### Elastic constant C11, Young's modulus, Poisson's ratio and maximum zone-centre phonon frequency without LO shift of crystals of four elements

Here we look at 8 crystals of four elements. For each of them the table gives the elastic constant C11, Young's modulus, Poisson's ratio and maximum zone-centre phonon frequency without LO shift, calculated with PET-MAD-S 1.6 in UPET.

```
crystal             C11 (GPa)  Young's modulus (GPa)  Poisson's ratio  max. phonon at Γ, no LO shift (cm⁻¹)
Ti4InSbC2 (P-6m2)       236.5                  208.3            0.226                                593.65
AlGa3In2N6 (P31m)       302.3                  230.7            0.278                                740.60
Al2InPN2 (P3m1)         197.5                  156.7            0.289                                730.27
AlCuSeS (R3m)           131.9                   74.5            0.295                                519.70
ScAlIn2N4 (I-42m)       206.8                  174.8            0.309                                662.97
Cd2SnPb2S5 (R3m)         90.3                   63.3            0.334                                258.27
Ga2InAu3C3 (P-62m)      149.2                   92.4            0.372                                649.55
InCu2Au2Sn (I4mm)       112.9                   63.0            0.391                                174.28
```

There is a tendency in the table for the Young's modulus to be lower where the Poisson's ratio is higher. AlGa3In2N6 and Ti4InSbC2 are one example that goes against this tendency. AlGa3In2N6 has the higher Poisson's ratio (0.278 against 0.226), but its Young's modulus is higher: 230.7 GPa against 208.3 GPa. The Poisson's ratio of InCu2Au2Sn, 0.391, is the highest in the table, while that of Ti4InSbC2, 0.226, is the lowest.